# Carbon vacancies: calculated maximum shift of a host atom, outward shift of the neighbours and density of states near the Fermi level

We calculated the maximum shift of a host atom, outward shift of the neighbours and density of states near the Fermi level of 6 carbon vacancies with r2SCAN in the unnamed code. The results are collected in the table.

| crystal | crystal structure | defect | max. shift of a host atom (Å) | mean outward shift of neighbours (Å) | DOS within 0.4 eV of the Fermi level (states/eV per atom) |
|---|---|---|---|---|---|
| Ti2C | Fd-3m | C vacancy, cell of 23 atoms | 0.05 | 0.02 | 0.7 |
| NbC | rock salt | C vacancy, cell of 53 atoms | 0.09 | 0.09 | 0.4 |
| Si5C | I-4m2 | C vacancy, cell of 53 atoms | 0.26 | 0.07 | 0.1 |
| YbC6 | P6_3/mmc | C vacancy, cell of 55 atoms | 1.05 | 0.07 | 0.4 |
| Ti3Ta3Al2C4 | P-3m1 | C vacancy (site 1 of 2), cell of 47 atoms | 0.06 | 0.05 | 0.4 |
| TaC | rock salt | C vacancy, cell of 31 atoms | 0.02 | 0.02 | 0.3 |

As a tendency, the outward shift of the neighbours is larger for the crystals with a larger maximum shift of a host atom. The C vacancy in YbC6 and the C vacancy in NbC run against this tendency. The maximum shift of a host atom is 1.05 Å for the C vacancy in YbC6 and 0.09 Å for the C vacancy in NbC, but the outward shift of the neighbours of the C vacancy in YbC6, 0.07 Å, is smaller than that of the C vacancy in NbC, 0.09 Å. The largest maximum shift of a host atom belongs to the C vacancy in YbC6 (1.05 Å). The smallest belongs to the C vacancy in TaC (0.02 Å).